For 8 single layers we calculated the minimum direct gap and mean nearest-neighbour distance with PBE in VASP. The values are set out in the following table.

| crystal | minimum direct gap (eV) | mean nearest-neighbour distance (Å) |
|---|---|---|
| CdBr2 | 3.2 | 2.82 |
| CdI2 | 2.6 | 3.04 |
| BiSbI6 | 2.5 | 3.07 |
| Ga2In2Se3S | 1.6 | 2.54 |
| Bi2Sb2Te2SeS3 | 1.2 | 2.81 |
| Bi2As2Te2SeS3 | 0.8 | 2.67 |
| Bi2P2Te2SeS3 | 0.6 | 2.52 |
| Zn2NCl | 0.5 | 2.07 |

At the top of the range for minimum direct gap is CdBr2, with 3.2 eV. At the bottom is Zn2NCl, with 0.5 eV. The data suggest that the minimum direct gap is generally larger for crystals with a larger mean nearest-neighbour distance. BiSbI6 and CdBr2 are an exception: the mean nearest-neighbour distance of BiSbI6 is larger (3.07 Å against 2.82 Å), but its minimum direct gap of 2.5 eV is smaller than that of CdBr2 (3.2 eV). Splitting the table, the 3 crystals that contain tellurium give a mean minimum direct gap of 0.9 eV and the others 2.1 eV.